Below are 12 crystals that contain zinc with their maximum zone-centre phonon frequency without LO shift and longitudinal speed of sound. All values were calculated in SevenNet at the SevenNet-0 level.

```
crystal           structure  max. phonon at Γ, no LO shift (cm⁻¹)  longitudinal speed of sound (km/s)
Zn2PbO4                Cmmm                                 516.4                               4.962
Zn5Co3Ru2             P-6m2                                 291.2                               3.908
TaZnO3     cubic perovskite                                 508.5                               5.930
ZnPdPb2O6                R3                                 466.5                               4.212
HfZn2SnO6                R3                                 685.6                               5.986
Zn3BeS4                P3m1                                 575.1                               5.604
ZrZnO3                  R-3                                 624.5                               5.835
ZnCrGaFe               P4mm                                 195.9                               4.875
Zn4SiSnO8              C2/m                                 641.5                               6.364
ZnAg2SiS4             I-42m                                 443.5                               4.059
Mg3ZnSe4               Cmmm                                 292.4                               4.803
YZn               CsCl type                                 110.2                               3.966
```

The maximum zone-centre phonon frequency without LO shift broadly follows the longitudinal speed of sound: a higher longitudinal speed of sound usually comes with a higher maximum zone-centre phonon frequency without LO shift. Compare ZnCrGaFe with ZnAg2SiS4: ZnCrGaFe has the higher longitudinal speed of sound (4.875 km/s against 4.059 km/s) but the lower maximum zone-centre phonon frequency without LO shift (195.9 cm⁻¹ against 443.5 cm⁻¹). TaZnO3 and Zn3BeS4 likewise break the pattern. Although the longitudinal speed of sound of TaZnO3 is higher (5.930 km/s against 5.604 km/s), its maximum zone-centre phonon frequency without LO shift is lower (508.5 cm⁻¹ against 575.1 cm⁻¹). The highest maximum zone-centre phonon frequency without LO shift in the table is that of HfZn2SnO6 (685.6 cm⁻¹), the lowest that of YZn (110.2 cm⁻¹).